### Table of maximum atomic spin moments for crystals of space group P4/mmm

The following table contains calculated values: the maximum atomic spin moments of 12 crystals of space group P4/mmm, obtained with rSCAN in VASP. The calculations use structures that had previously been relaxed with PBE. The mean atomic mass is not a result of the calculations. It follows directly from the chemical formula.

```
crystal	max. spin moment of an atom (μB)	mean atomic mass (u)
DyBi2IO4	4.850	96.4
La2AlCoO6	1.854	46.0
MgCo2CuN	1.928	43.9
TiAlCo2	0.874	48.2
Ba2HfVO6	1.034	60.0
Mg2Co2N	1.858	36.1
CoPt	2.166	127.0
DyBi2BrO4	4.850	90.5
DyBi2ClO4	4.843	85.0
Mn2NiAg	3.976	69.1
MnNi6Pt	3.690	75.3
DyBi2O4F	4.845	82.9
```

Averaged over the 4 crystals that contain bismuth, the maximum atomic spin moment is 4.847 μB. For the remaining crystals the mean is 2.172 μB. As the mean atomic mass increases, the maximum atomic spin moment mostly increases too. An exception is CoPt. Its mean atomic mass of 127.0 u exceeds the 82.9 u of DyBi2O4F, but its maximum atomic spin moment, 2.166 μB, is smaller than that of DyBi2O4F, 4.845 μB.